The table lists the formation energy, band gap and lattice parameter a of 6 crystals of space group Fmmm that contain oxygen, calculated with r2SCAN in VASP. The column of mean atomic mass is taken from the formula of each crystal.

```
crystal        formation energy (eV/atom)  band gap (eV)  mean atomic mass (u)  a (Å)
HfSiO4                            -3.2443            4.8                  45.1   5.55
La2FeO4                           -3.0108            0.0                  56.8   5.39
SiGeO4                            -2.3405            4.8                  27.5   5.39
HfSiGe2Sn4O16                     -2.1729            2.1                  45.1   6.15
SnSiO4                            -2.1476            3.1                  35.1   5.53
W2S3O3                            -1.0910            0.0                  64.0   7.56
```

A higher mean atomic mass mostly goes with a smaller band gap. Compared with SnSiO4, HfSiO4 has the higher mean atomic mass (45.1 u against 35.1 u) and still the larger band gap (4.8 eV against 3.1 eV).